What we had here were 8 crystals of space group P3m1 that contain phosphorus, and for each of them we calculated the lattice parameter a, band gap and density with PBEsol+D3, using SIESTA.

| crystal | a (Å) | band gap (eV) | density (g/cm³) |
|---|---|---|---|
| GaBP2 | 3.49 | 0.25 | 3.784 |
| Al2InP3 | 3.96 | 1.13 | 3.294 |
| Al3SbAsP | 4.08 | 0.44 | 3.556 |
| Al2SbP | 4.09 | 0.32 | 3.495 |
| GaAlP2 | 3.85 | 1.40 | 3.236 |
| AlInBiP | 4.30 | 0.00 | 5.588 |
| Cd2PCl | 4.27 | 0.00 | 4.617 |
| Al2BP3 | 3.63 | 0.81 | 2.508 |

On the whole, band gap and density pulled in opposite directions here. Where the band gap was larger, the density was mostly lower. One exception was Al2InP3 against Al2BP3. Al2InP3 had the larger band gap (1.13 eV against 0.81 eV), yet its density was higher, 3.294 g/cm³ against 2.508 g/cm³.